Computed data for films that contain sulfur: ionisation energy and band gap

For 9 films that contain sulfur, the table gives the ionisation energy and band gap as calculated with r2SCAN in VASP.

```json
[
  {"crystal": "Cd2HgS3(11-20)", "crystal structure": "P3m1", "film": "6.2 Å", "ionisation energy (eV)": 5.964, "band gap (eV)": 1.742},
  {"crystal": "MgS(10-10)", "crystal structure": "wurtzite", "film": "7.0 Å", "ionisation energy (eV)": 6.687, "band gap (eV)": 3.942},
  {"crystal": "KBiS2(11-20)", "crystal structure": "R-3m", "film": "4.2 Å", "ionisation energy (eV)": 4.650, "band gap (eV)": 2.724},
  {"crystal": "ZnHgS2(10-10)", "crystal structure": "P6_3mc", "film": "6.8 Å", "ionisation energy (eV)": 5.733, "band gap (eV)": 1.303},
  {"crystal": "Cd4Te2SeS(11-20)", "crystal structure": "R3m", "film": "6.6 Å", "ionisation energy (eV)": 5.714, "band gap (eV)": 1.876},
  {"crystal": "BaAg2SnS4(010)", "crystal structure": "I222", "film": "3.6 Å", "ionisation energy (eV)": 6.037, "band gap (eV)": 2.402},
  {"crystal": "Rb2S(111)", "crystal structure": "antifluorite", "film": "13.6 Å", "ionisation energy (eV)": 3.000, "band gap (eV)": 2.226},
  {"crystal": "ZnCd2SeS2(100)", "crystal structure": "I-4m2", "film": "8.1 Å", "ionisation energy (eV)": 5.971, "band gap (eV)": 1.945},
  {"crystal": "CdHgTeS(11-20)", "crystal structure": "P3m1", "film": "8.7 Å", "ionisation energy (eV)": 5.757, "band gap (eV)": 1.421}
]
```

The data show no clear connection between the ionisation energy and the band gap. The band gap is largest for MgS(10-10) (3.942 eV) and smallest for ZnHgS2(10-10) (1.303 eV).